**A table of density, volume per atom and elastic constant C11 for crystals of space group R3m**

Using PET-OMat-S in UPET, we calculated the density, volume per atom and elastic constant C11 of 13 crystals of space group R3m, and the results are listed below. The column for mean atomic mass is taken from the formula of each crystal, not from the calculations.

| crystal | density (g/cm³) | volume per atom (Å³) | mean atomic mass (u) | C11 (GPa) |
|---|---|---|---|---|
| CdPbTe2 | 5.7 | 42.133 | 143.70 | 32 |
| Hf2NiPtSn2 | 11.5 | 20.375 | 141.36 | 222 |
| Sc3HfRu8 | 9.5 | 16.379 | 93.49 | 285 |
| CuRuTeSe | 8.1 | 18.987 | 92.80 | 84 |
| CuSbSe2 | 5.4 | 26.576 | 85.81 | 23 |
| Sn4Te3S5 | 5.0 | 28.269 | 84.83 | 58 |
| Cu2IBr | 5.4 | 25.608 | 83.47 | 63 |
| Ge2Sn5C3 | 6.0 | 21.376 | 77.48 | 105 |
| Zn5AlAgSn | 6.6 | 18.240 | 72.56 | 75 |
| Al2Ga2In3P7 | 3.9 | 23.180 | 53.91 | 124 |
| NbSi3Ge3C | 4.5 | 18.669 | 50.88 | 88 |
| VInC2 | 5.6 | 14.113 | 47.45 | 213 |
| Al3Ga2AsP4 | 3.3 | 21.395 | 41.92 | 146 |

On the whole, volume per atom and elastic constant C11 pull in opposite directions here: where the volume per atom is larger, the elastic constant C11 is usually lower. Exceptions exist. Take Al3Ga2AsP4: its volume per atom, 21.395 Å³, is larger than that of Zn5AlAgSn, 18.240 Å³. Yet its elastic constant C11, 146 GPa, is higher than that of Zn5AlAgSn, 75 GPa. The highest elastic constant C11 in the table belongs to Sc3HfRu8 (285 GPa). The lowest elastic constant C11 belongs to CuSbSe2 (23 GPa). Splitting the table, the 3 entries that contain copper come out at a mean elastic constant C11 of 57 GPa, compared with 135 GPa for the remainder.